The band gaps tabulated here were calculated for 17 crystals with the rock-salt structure. The calculations used AM05 and were run in Elk. Structural relaxation was carried out separately, with PBE, before the present calculations were run. The mean atomic mass listed here requires no calculation beyond averaging the atomic masses in the formula.

| crystal | band gap (eV) | mean atomic mass (u) |
|---|---|---|
| RbF | 5.6 | 52.23 |
| RbCl | 4.9 | 60.46 |
| RbBr | 4.3 | 82.69 |
| NaBr | 4.1 | 51.45 |
| RbI | 3.8 | 106.18 |
| KH | 3.4 | 20.05 |
| LiH | 2.7 | 3.97 |
| AgCl | 0.9 | 71.66 |
| ZnO | 0.8 | 40.69 |
| PbSe | 0.4 | 143.09 |
| SiSn | 0.0 | 73.40 |
| InP | 0.0 | 72.90 |
| SiGe | 0.0 | 50.36 |
| CrN | 0.0 | 33.00 |
| ScN | 0.0 | 29.48 |
| NiSb | 0.0 | 90.23 |
| YS | 0.0 | 60.48 |

The band gap decreases steadily through the series RbF 5.6 eV, RbCl 4.9 eV, RbBr 4.3 eV, RbI 3.8 eV, which differs only in one element taken from successive rows of the same group. Within this set, knowing the band gap of a crystal says little about its mean atomic mass. Averaged over the 4 crystals that contain rubidium, the band gap is 4.7 eV. For the remaining crystals the average is 0.9 eV.